### Computed minimum direct gaps for crystals that contain platinum

The table lists the minimum direct gaps of 14 crystals that contain platinum, calculated with PBE0@PBE in GPAW 26.7.0. These calculations start from structures relaxed with PBE. The column of mean atomic mass is derived from the formula alone.

```
crystal                mean atomic mass (u)  minimum direct gap (eV)
HfPtSi (half-Heusler)                133.89                    3.334
Rb4PdPtF12 (R-3m)                     48.41                    4.559
PtS (P4_2/mmc)                       113.57                    2.269
Na4PdPtF12 (R-3m)                     34.52                    4.469
Rb2PtF6 (P-3m1)                       53.33                    5.511
CaMgPt3O8 (R3m)                       59.82                    3.884
CaPt3PbO8 (R3m)                       73.89                    2.761
Cs4PdPtF12 (R-3m)                     58.95                    4.564
Cs2PtI3Cl3 (R3m)                     105.33                    2.815
Li4PdPtF12 (R-3m)                     30.96                    4.545
Pt3PO4F3 (R3)                         67.02                    3.049
SrCaPt3O8 (R3m)                       64.69                    3.361
K4PdPtF12 (R-3m)                      38.10                    4.535
CaZnPt3O8 (R3m)                       62.98                    3.874
```

In most cases, the minimum direct gap is smaller where the mean atomic mass is higher. The trend does not hold for Cs4PdPtF12 and Na4PdPtF12. Although the mean atomic mass of Cs4PdPtF12 is higher (58.95 u versus 34.52 u), its minimum direct gap, 4.564 eV, is larger than that of Na4PdPtF12, 4.469 eV. Likewise, HfPtSi combines a higher mean atomic mass than CaPt3PbO8 (133.89 u vs. 73.89 u) with a larger minimum direct gap (3.334 eV vs. 2.761 eV). Rb2PtF6 has the largest minimum direct gap in the table at 5.511 eV, while PtS has the smallest at 2.269 eV. Along the series Li4PdPtF12 4.545 eV, Na4PdPtF12 4.469 eV, K4PdPtF12 4.535 eV, Rb4PdPtF12 4.559 eV, Cs4PdPtF12 4.564 eV, where one element moves down its group, the minimum direct gap does not change monotonically. For the 7 crystals that contain fluorine, the minimum direct gap averages 4.462 eV, compared with 3.185 eV for the rest.